We calculate the band gaps of 17 crystals that contain sulfur with r2SCANh in VASP 6.6.1 and collect the values in the table below. The calculations start from structures already relaxed with PBEsol. The mean atomic mass does not come from the calculations. It follows from the formula.

```
crystal         structure  mean atomic mass (u)  band gap (eV)
ZnS           zinc blende                  48.7           3.50
Sr4SeS3             Pm-3m                  65.7           3.34
Sr4Se3S             Pm-3m                  77.4           3.19
Zn4SeS3             P-43m                  54.6           3.14
PbPS3              P2_1/c                  66.9           3.10
LiAlS2                R3m                  24.5           2.86
Li2ScBiS4            C2/m                  49.5           2.39
CdS           zinc blende                  72.2           2.19
Li2VCuS4            P-42m                  32.1           2.17
Na2S3              Cmc2_1                  28.4           2.16
CdS             NiAs type                  72.2           1.96
Li4Sc2BiSbS8          P-1                  44.1           1.90
GaCuSeS                Cc                  61.1           1.62
InAgS2              I-42d                  71.7           1.39
CaCdCu4Sn2S8        P-42m                  56.3           1.20
PbS             NiAs type                 119.6           0.42
ScCuTeS              Pmm2                  67.0           0.31
```

Sorting by the band gap leaves the mean atomic mass without any clear pattern.